### Calculated mean nearest-neighbour distance, elastic constant C11 and Young's modulus, crystals of space group P6_3/mmc

For 8 crystals of space group P6_3/mmc I ran optB88-vdW calculations in SIESTA. The table gives the resulting mean nearest-neighbour distance, elastic constant C11 and Young's modulus.

```
crystal  mean nearest-neighbour distance (Å)  C11 (GPa)  Young's modulus (GPa)
RbZnCl3                               2.6929         44                   19.5
MoTe2                                 2.7666        125                   53.7
NaNbSe2                               2.7293        131                  105.5
WTe2                                  2.7695        144                   90.3
GaP                                   2.2812        184                   53.4
WSe2                                  2.5739        194                   89.9
NaNbO2                                2.2072        364                  261.8
BP                                    1.8789        391                  118.9
```

Where the elastic constant C11 is higher, the Young's modulus is mostly higher as well. Compare GaP and NaNbSe2. The elastic constant C11 of GaP is higher (184 GPa against 131 GPa), but its Young's modulus, 53.4 GPa, is lower than that of NaNbSe2, 105.5 GPa. The Young's modulus ranges from 19.5 GPa for RbZnCl3 to 261.8 GPa for NaNbO2.